# Crystals that contain zinc: density and volume per atom

Below you'll find density and volume per atom for 13 crystals that contain zinc. These are calculated values (SevenNet-0, run in SevenNet). The mean atomic mass doesn't come out of the calculations at all. It is fixed by the formula.

\begin{tabular}{lrrr}
\hline
crystal & mean atomic mass (u) & density (g/cm³) & volume per atom (Å³) \\
\hline
ZnSb2O6 (P4\_2/mnm) & 45.0 & 6.3 & 11.8 \\
Na3LiZn2S4 (Imm2) & 33.5 & 2.8 & 20.1 \\
Zn2AlCuTe4 (I-42m) & 91.5 & 5.3 & 28.7 \\
Zn2SnO3 (P3m1) & 49.6 & 5.7 & 14.6 \\
ZrHfZn2 (P4mm) & 100.1 & 8.9 & 18.8 \\
ZnSn5O6 (P-3m1) & 62.9 & 6.8 & 15.4 \\
ZnCd2WN4 (Pc) & 66.3 & 7.4 & 14.8 \\
MgZnCd2O4 (P4/mmm) & 47.3 & 6.5 & 12.1 \\
MgZnCu (Imma) & 51.1 & 5.5 & 15.4 \\
Zn4TeSe2S (I-42m) & 72.4 & 5.0 & 24.2 \\
MgZn5O6 (C222) & 37.3 & 5.0 & 12.4 \\
Mg5Zn3O8 (R3m) & 27.9 & 4.7 & 9.9 \\
Zn3Al2Ge3N8 (Cmm2) & 36.3 & 5.1 & 11.7 \\
\hline
\end{tabular}

Of all the crystals listed, Zn2AlCuTe4 has the largest volume per atom and Mg5Zn3O8 the smallest volume per atom: 28.7 Å³ and 9.9 Å³, respectively. Going up in mean atomic mass, the volume per atom mostly goes up as well: a higher mean atomic mass tends to come with a larger volume per atom. It doesn't hold for Zn2SnO3 and Na3LiZn2S4. With 49.6 u against 33.5 u, Zn2SnO3 has the higher mean atomic mass of the two, yet its volume per atom (14.6 Å³) is smaller than that of Na3LiZn2S4 (20.1 Å³). Split the table by whether the crystals contain oxygen: the 6 that do average 12.7 Å³ in volume per atom, the others 19.1 Å³.